**Calculated formation energy and band gap for crystals of space group P2_1/m that contain oxygen**

The rows hold 10 crystals of space group P2_1/m that contain oxygen. Their formation energy and band gap are calculated values, obtained with PBEsol in GPAW 26.7.0. The mean atomic mass is not a calculated result. It follows from the formula.

```
crystal,formation energy (eV/atom),mean atomic mass (u),band gap (eV)
NaPH4O5,-1.64,12.5,5.45
Ag2SiSnCO7,-1.43,40.5,1.63
HfSiO4,-3.01,45.1,4.62
BaHfAl2O6,-2.86,46.6,2.26
BaPbS2O6,-1.79,50.5,3.54
PbSO3,-1.34,57.5,3.22
PbSeO3,-1.06,66.8,2.77
PbTeO3,-1.15,76.6,2.22
Sn2PbO3,-1.28,82.1,0.18
CdPbO2,-0.94,87.9,0.92
```

Formation energy and mean atomic mass go together, as a rule. A higher formation energy mostly comes with a higher mean atomic mass. One exception is NaPH4O5. Its formation energy is higher than that of HfSiO4, -1.64 eV/atom against -3.01 eV/atom. Yet its mean atomic mass is lower, 12.5 u against 45.1 u. The highest formation energy belongs to CdPbO2 (-0.94 eV/atom), and the lowest formation energy to HfSiO4 (-3.01 eV/atom). For PbSO3 -1.34 eV/atom, PbSeO3 -1.06 eV/atom, PbTeO3 -1.15 eV/atom, the formation energy shows no steady trend down the group.